The table below lists the density and lattice parameter a of 10 crystals of space group Pmmn that contain nitrogen, calculated with PBEsol in VASP 6.6.1.

```
crystal  density (g/cm³)   a (Å)
GaInN2             6.843  3.4752
Zr2CN              7.038  3.2650
Hf2CN             13.487  3.2216
ZrHfN2            10.682  3.1408
YAlN2              5.215  3.1111
ZrTiN2             6.532  3.0995
Ti2NbN3            6.568  3.0053
Ti2CN              5.266  3.0036
Al2RuN3            6.212  2.8683
CrAl2N3            4.888  2.8628
```

Of the crystals listed, GaInN2 has the largest lattice parameter a, at 3.4752 Å, and CrAl2N3 has the smallest, at 2.8628 Å. There is a general tendency for the lattice parameter a to be larger when the density is higher. Against this tendency, the lattice parameter a of Hf2CN is smaller than that of GaInN2, 3.2216 Å as opposed to 3.4752 Å, even though Hf2CN has the higher density of the two (13.487 g/cm³ as opposed to 6.843 g/cm³). The 3 crystals that contain aluminium have a mean lattice parameter a of 2.9474 Å, compared with 3.1730 Å for the rest. In the series Ti2CN 3.0036 Å, Zr2CN 3.2650 Å, Hf2CN 3.2216 Å, where one element is replaced by the next one down in the same group, the lattice parameter a does not change in a single direction.